Calculated mean nearest-neighbour distance, formation energy and effective electron mass, crystals that contain oxygen

The following table holds mean nearest-neighbour distance, formation energy and effective electron mass of 15 crystals that contain oxygen, as computed with PBE in VASP. Unlike the other columns, the mean atomic mass is read off the formula rather than computed.

```json
[
  {"crystal": "KLaO2", "structure": "R-3m", "mean nearest-neighbour distance (Å)": 2.5759, "formation energy (eV/atom)": -2.67, "mean atomic mass (u)": 52.50, "electron mass (mₑ)": 0.88},
  {"crystal": "Ba3Sn2O7", "structure": "I4/mmm", "mean nearest-neighbour distance (Å)": 2.2559, "formation energy (eV/atom)": -2.30, "mean atomic mass (u)": 63.45, "electron mass (mₑ)": 0.34},
  {"crystal": "Ca2PbO4", "structure": "Pbam", "mean nearest-neighbour distance (Å)": 2.2506, "formation energy (eV/atom)": -2.16, "mean atomic mass (u)": 50.19, "electron mass (mₑ)": 0.38},
  {"crystal": "Ba2CaZr3O9", "structure": "Amm2", "mean nearest-neighbour distance (Å)": 2.1992, "formation energy (eV/atom)": -3.25, "mean atomic mass (u)": 48.83, "electron mass (mₑ)": 0.65},
  {"crystal": "Sr2GaAgO4", "structure": "P4/mmm", "mean nearest-neighbour distance (Å)": 2.1459, "formation energy (eV/atom)": -1.98, "mean atomic mass (u)": 52.10, "electron mass (mₑ)": 0.27},
  {"crystal": "Sr2BiAsO6", "structure": "I4/m", "mean nearest-neighbour distance (Å)": 2.0752, "formation energy (eV/atom)": -1.94, "mean atomic mass (u)": 55.51, "electron mass (mₑ)": 0.45},
  {"crystal": "K2TiWO6", "structure": "R3m", "mean nearest-neighbour distance (Å)": 2.0330, "formation energy (eV/atom)": -2.42, "mean atomic mass (u)": 40.59, "electron mass (mₑ)": 1.08},
  {"crystal": "AlGaAg2O4", "structure": "P-6m2", "mean nearest-neighbour distance (Å)": 2.0175, "formation energy (eV/atom)": -1.60, "mean atomic mass (u)": 47.06, "electron mass (mₑ)": 0.41},
  {"crystal": "ScNbO4", "structure": "Pc", "mean nearest-neighbour distance (Å)": 1.9961, "formation energy (eV/atom)": -2.99, "mean atomic mass (u)": 33.64, "electron mass (mₑ)": 2.10},
  {"crystal": "ZrTiSn2O8", "structure": "I-4", "mean nearest-neighbour distance (Å)": 1.9714, "formation energy (eV/atom)": -2.33, "mean atomic mass (u)": 42.04, "electron mass (mₑ)": 0.74},
  {"crystal": "K2ZrAl2O6", "structure": "R-3m", "mean nearest-neighbour distance (Å)": 1.9521, "formation energy (eV/atom)": -2.58, "mean atomic mass (u)": 29.03, "electron mass (mₑ)": 0.47},
  {"crystal": "MgZnTe2O8", "structure": "P2", "mean nearest-neighbour distance (Å)": 1.9433, "formation energy (eV/atom)": -1.35, "mean atomic mass (u)": 39.41, "electron mass (mₑ)": 0.26},
  {"crystal": "WSnO5", "structure": "Pc", "mean nearest-neighbour distance (Å)": 1.8988, "formation energy (eV/atom)": -1.79, "mean atomic mass (u)": 54.65, "electron mass (mₑ)": 0.52},
  {"crystal": "ScInSiGeO7", "structure": "C2", "mean nearest-neighbour distance (Å)": 1.7750, "formation energy (eV/atom)": -2.39, "mean atomic mass (u)": 33.86, "electron mass (mₑ)": 0.43},
  {"crystal": "Na2LiC3N3O3", "structure": "Cm", "mean nearest-neighbour distance (Å)": 1.4903, "formation energy (eV/atom)": -1.00, "mean atomic mass (u)": 14.91, "electron mass (mₑ)": 0.67}
]
```

For the mean nearest-neighbour distance, KLaO2 leads the table with 2.5759 Å, and Na2LiC3N3O3 comes last with 1.4903 Å. The table shows the mean atomic mass mostly following the mean nearest-neighbour distance: larger mean nearest-neighbour distance, higher mean atomic mass. Compare K2TiWO6 with WSnO5: the mean nearest-neighbour distance of K2TiWO6 is larger (2.0330 Å against 1.8988 Å), and still its mean atomic mass is lower, at 40.59 u against 54.65 u.